This table holds calculated volume per atom, maximum atomic spin moment and formation energy for 10 crystals of space group P2_1. The method was PBE+U, run in VASP.

| crystal | volume per atom (Å³) | max. spin moment of an atom (μB) | formation energy (eV/atom) |
|---|---|---|---|
| RbMnPO4 | 16.82 | 4.6 | -2.601 |
| VTlOF3 | 16.03 | 1.1 | -2.643 |
| CrFe2Pb3O8 | 13.76 | 4.2 | -1.606 |
| TaVBi3O9 | 13.71 | 1.0 | -2.298 |
| Ca2Al3CoO8 | 13.42 | 3.0 | -3.037 |
| NaFeP2O7 | 12.57 | 4.4 | -2.517 |
| LiVP2O7 | 12.36 | 1.9 | -2.746 |
| Ca3TiCo2O8 | 12.12 | 3.1 | -2.694 |
| V3Ga2InO9 | 11.69 | 1.9 | -2.196 |
| LiNiRuO4 | 10.85 | 1.8 | -1.531 |

The maximum atomic spin moment ranges from 1.0 μB for TaVBi3O9 to 4.6 μB for RbMnPO4. The volume per atom says little about the maximum atomic spin moment here. The two do not follow each other in any clear way. For the 4 crystals that contain vanadium, the maximum atomic spin moment averages 1.5 μB. For all the others it averages 3.5 μB. NaFeP2O7 has a volume per atom of 12.57 Å³, and LiVP2O7 one of 12.36 Å³. That is nearly the same. Yet the maximum atomic spin moment is 4.4 μB for NaFeP2O7 and 1.9 μB for LiVP2O7.